The minimum direct gaps of crystals that contain boron

This table brings together 6 crystals that contain boron and reports their minimum direct gaps, which we compute with PBE0@PBE in GPAW 26.7.0. We take the geometries from an earlier relaxation with rVV10. The formula alone determines the mean atomic mass, so this column is not a calculated result.

```
crystal           mean atomic mass (u)  minimum direct gap (eV)
GaB3As2N2 (Pmm2)                 35.00                      2.7
AlB3N4 (C2/m)                    14.43                      4.8
BN (P-6m2)                       12.41                      6.6
BN (R3m)                         12.41                      6.8
BN (P6_3/mmc)                    12.41                      5.6
BN (rock salt)                   12.41                      7.9
```

Crystals with a larger minimum direct gap tend to have a lower mean atomic mass. The minimum direct gap ranges from 2.7 eV for GaB3As2N2 to 7.9 eV for BN (rock salt).